# How crystals that contain arsenic compare in elastic constant C33 and transverse speed of sound

The elastic constant C33 and transverse speed of sound of 14 crystals that contain arsenic fill the table below. None of these numbers is measured. VASP computes them all with r2SCAN.

| crystal | structure | C33 (GPa) | transverse speed of sound (km/s) |
|---|---|---|---|
| MgHgPb2As4 | I-4 | 65.88 | 1.759 |
| In2SbAs | P-4m2 | 71.91 | 2.102 |
| In2CuAsSe2 | I-4m2 | 77.36 | 2.089 |
| AlIn2As3 | I-4m2 | 91.65 | 2.576 |
| Al3CuAs2Te2 | P-4m2 | 96.08 | 2.718 |
| Ga4SbAs2P | P-42m | 111.83 | 2.982 |
| Ga3As2P | I-4m2 | 123.00 | 3.219 |
| Ga3As2N | I-4m2 | 132.87 | 3.066 |
| AlTlAsP | P3m1 | 136.38 | 2.433 |
| Al3SbAs2 | P3m1 | 138.78 | 3.191 |
| AlIn3As3N | P3m1 | 144.11 | 2.412 |
| Ga4SbAs3 | P6_3mc | 153.63 | 2.826 |
| AlGa5As6 | P3m1 | 156.14 | 3.076 |
| Al3GaAs3P | R3m | 160.03 | 3.524 |

Al3GaAs3P has the highest transverse speed of sound in the table, 3.524 km/s, while MgHgPb2As4 has the lowest, 1.759 km/s. Crystals with a higher elastic constant C33 mostly have a higher transverse speed of sound as well. The trend does not hold for AlIn3As3N and Ga4SbAs2P. The elastic constant C33 of AlIn3As3N (144.11 GPa) exceeds that of Ga4SbAs2P (111.83 GPa), while the transverse speed of sound of AlIn3As3N (2.412 km/s) is lower than the 2.982 km/s of Ga4SbAs2P. Ga4SbAs3 and Ga3As2P break the pattern too. Ga4SbAs3 has the higher elastic constant C33, 153.63 GPa against 123.00 GPa, yet its transverse speed of sound of 2.826 km/s is lower than the 3.219 km/s of Ga3As2P. The mean transverse speed of sound reaches 3.115 km/s in the 6 crystals that contain gallium and 2.410 km/s in the remaining crystals.